Density of states near the Fermi level and maximum atomic spin moment of crystals that contain zirconium

This table lists the density of states near the Fermi level and maximum atomic spin moment of 6 crystals that contain zirconium, calculated with RPBE in SIESTA 5.4.2. Structural relaxation was carried out separately, with PBE, before the properties were computed.

| crystal | DOS within 0.2 eV of the Fermi level (states/eV per atom) | max. spin moment of an atom (μB) |
|---|---|---|
| ZrFe2 (cubic Laves) | 0.670 | 1.9 |
| ZrCo2 (cubic Laves) | 1.248 | 0.6 |
| ZrTi3CrN5 (I4mm) | 0.386 | 2.6 |
| ZrMn2 (cubic Laves) | 1.051 | 1.0 |
| ZrTi3VN5 (I4mm) | 0.517 | 1.0 |
| ZrCrRu2 (P4/mmm) | 1.045 | 2.5 |

Values of the density of states near the Fermi level lie between 0.386 states/eV per atom, for ZrTi3CrN5, and 1.248 states/eV per atom, for ZrCo2. Across the table, the density of states near the Fermi level mostly falls as the maximum atomic spin moment rises, though not in every case. One case that departs from this is ZrCrRu2, whose maximum atomic spin moment of 2.5 μB exceeds the 1.0 μB of ZrTi3VN5, while its density of states near the Fermi level of 1.045 states/eV per atom is higher than the 0.517 states/eV per atom of ZrTi3VN5.